This table summarizes transverse speed of sound, bulk modulus and minimum optical phonon frequency of 16 crystals of two elements, as computed at the rigid-ion Morse level with LAMMPS 22 Jul 2025.

| crystal | transverse speed of sound (km/s) | bulk modulus (GPa) | min. optical phonon at Γ (cm⁻¹) |
|---|---|---|---|
| ZnO (P4_2/mnm) | 2.29 | 137.6 | 58.3 |
| ZnO (wurtzite) | 2.60 | 150.7 | 111.0 |
| SiO2 (P6_222) | 2.91 | 136.8 | -76.6 |
| SnO2 (I4_1/amd) | 3.26 | 168.0 | 173.4 |
| SiO2 (R32) | 3.38 | 64.8 | 81.0 |
| ZrO2 (I4_1/amd) | 3.80 | 201.2 | 193.9 |
| SiO2 (P3_221) | 3.94 | 38.0 | 166.2 |
| SnO2 (Pbcn) | 3.96 | 208.7 | 160.3 |
| SnO2 (rutile) | 4.09 | 213.6 | 171.4 |
| GeO2 (Pbcn) | 4.75 | 277.8 | 195.9 |
| ZrO2 (fluorite) | 5.11 | 303.1 | 435.8 |
| TiO2 (Pbcn) | 5.13 | 221.3 | 222.1 |
| GeO2 (rutile) | 5.16 | 281.4 | 217.8 |
| TiO2 (Pbca) | 5.19 | 209.2 | 149.1 |
| TiO2 (rutile) | 5.58 | 226.9 | 224.9 |
| Al2O3 (R-3c) | 5.76 | 274.8 | 257.0 |

The data show a tendency for bulk modulus to be higher where minimum optical phonon frequency is higher. Compared with TiO2 (Pbca), SnO2 (I4_1/amd) has a higher minimum optical phonon frequency (173.4 cm⁻¹ versus 149.1 cm⁻¹) and yet a lower bulk modulus (168.0 GPa versus 209.2 GPa).

A mean minimum optical phonon frequency of 56.9 cm⁻¹ is found for the 3 crystals that contain silicon. The remaining crystals average 197.8 cm⁻¹. Among all entries, ZrO2 (fluorite) has the highest minimum optical phonon frequency at 435.8 cm⁻¹, while SiO2 (P6_222) has the lowest at -76.6 cm⁻¹.

As is customary, the phonon frequencies reported here use negative values for imaginary modes. A structure with such modes is not stable in the given form.